## Crystals of space group P3m1 that contain ruthenium compared by minimum optical phonon frequency, maximum zone-centre phonon frequency without LO shift and c-axis Drude plasma energy

Calculations with r2SCAN in the unnamed plane-wave code supplied the minimum optical phonon frequency, maximum zone-centre phonon frequency without LO shift and c-axis Drude plasma energy shown for the 7 crystals of space group P3m1 that contain ruthenium in this table.

```
crystal   min. optical phonon at Γ (cm⁻¹)  max. phonon at Γ, no LO shift (cm⁻¹)  c-axis Drude plasma energy (eV)
AgRh2Ru                              62.9                                252.71                              4.2
AgRhRu2                              60.0                                260.50                              5.1
AgIrRuMo                             62.9                                258.07                              4.3
TiAgIrRu                            −83.1                                219.06                              3.3
NiRhRu2                             116.0                                273.59                              6.1
Cu2AgRu                              60.4                                241.17                              5.1
NiCuRu                              111.2                                273.21                              5.4
```

There is a broad tendency for the c-axis Drude plasma energy to follow the maximum zone-centre phonon frequency without LO shift, so that a higher maximum zone-centre phonon frequency without LO shift mostly comes with a higher c-axis Drude plasma energy. Not every pair follows it, however. For AgIrRuMo the maximum zone-centre phonon frequency without LO shift is 258.07 cm⁻¹ and for Cu2AgRu it is 241.17 cm⁻¹, so AgIrRuMo has the higher maximum zone-centre phonon frequency without LO shift, but its c-axis Drude plasma energy of 4.3 eV is lower than the 5.1 eV found for Cu2AgRu. Negative values in the phonon table stand for imaginary frequencies, which show that the structure is not stable in this form.